This table covers 6 crystals that contain sulfur. The columns give density, minimum direct gap and volume per atom, calculated with SCAN in VASP 6.6.1. The mean atomic mass comes from the formula, not from the calculations.

```
crystal	structure	mean atomic mass (u)	density (g/cm³)	minimum direct gap (eV)	volume per atom (Å³)
Cd4Se3S	P3m1	90	5.36	1.0	27.852
Pb2SeS	P4/mmm	131	7.88	0.5	27.694
BeS2	Cccm	24	1.95	1.5	20.794
ZnS	zinc blende	49	4.18	2.7	19.356
ZnBeS2	P-4m2	35	3.43	3.6	16.744
ZrSO	P2_13	46	4.95	3.5	15.569
```

The minimum direct gap is largest for ZnBeS2 (3.6 eV) and smallest for Pb2SeS (0.5 eV). A larger minimum direct gap mostly goes with a smaller volume per atom. Cd4Se3S does not follow this. Its minimum direct gap is larger than that of Pb2SeS, 1.0 eV against 0.5 eV. Yet its volume per atom is larger: 27.852 Å³ against 27.694 Å³.